Here are the lattice parameter c and lattice parameter b I got for 7 crystals of space group Immm that contain sulfur. All values were calculated in SIESTA 5.4.2 with AM05.

\begin{tabular}{lrr}
\hline
crystal & c (Å) & b (Å) \\
\hline
GePb2Se2S & 12.6549 & 5.98 \\
CdPb2Se2S & 12.5310 & 6.06 \\
MgPb2S3 & 12.2625 & 5.81 \\
MgSn2S3 & 12.0201 & 5.69 \\
MgCd2S3 & 11.3704 & 5.36 \\
MgPb2Se2S & 12.5665 & 6.01 \\
SnPb2Se2S & 12.8507 & 6.07 \\
\hline
\end{tabular}

There was a general tendency for a larger lattice parameter c to go with a larger lattice parameter b. This did not hold for GePb2Se2S compared with CdPb2Se2S. With a larger lattice parameter c of 12.6549 Å against 12.5310 Å, GePb2Se2S still had a smaller lattice parameter b, 5.98 Å against 6.06 Å. Averaged over the 4 crystals that contain selenium, the lattice parameter b was 6.03 Å. For the others the mean was 5.62 Å.